**Minimum optical phonon frequency, Debye temperature and elastic constant C33 for crystals of space group P3m1**

This table holds calculated minimum optical phonon frequency, Debye temperature and elastic constant C33 of 11 crystals of space group P3m1. Method: GFN1-xTB, program: tblite 0.8.0.

| crystal | min. optical phonon at Γ (cm⁻¹) | elastic Debye temperature (K) | C33 (GPa) |
|---|---|---|---|
| Si7SnC8 | 67.95 | 852.2 | 437.43 |
| Si7GeSnC7 | 53.61 | 698.1 | 372.68 |
| Ga2InBAs4 | 25.51 | 264.8 | 165.33 |
| Ga2InP3 | 50.61 | 338.3 | 138.57 |
| AlInP2 | 53.99 | 330.6 | 136.37 |
| GaInAsP | 38.81 | 268.9 | 134.25 |
| AlGa2P3 | 66.72 | 402.0 | 131.88 |
| Ga5InSbAs5 | 23.46 | 246.1 | 122.67 |
| AlIn2P3 | 41.62 | 297.7 | 118.07 |
| Ga3AlAs4 | 39.40 | 285.1 | 114.88 |
| Ge15Pb | 21.42 | 255.0 | 114.74 |

A higher Debye temperature is mostly found in crystals whose minimum optical phonon frequency is higher. Compare AlInP2 and Si7GeSnC7: the minimum optical phonon frequency is higher for AlInP2 (53.99 cm⁻¹, against 53.61 cm⁻¹), but the Debye temperature is lower (330.6 K, against 698.1 K). Among the 4 crystals that contain arsenic, the mean minimum optical phonon frequency is 31.80 cm⁻¹. Among the others it is 50.85 cm⁻¹. These calculations do not show whether all of these crystals can be made. Some exist only on paper.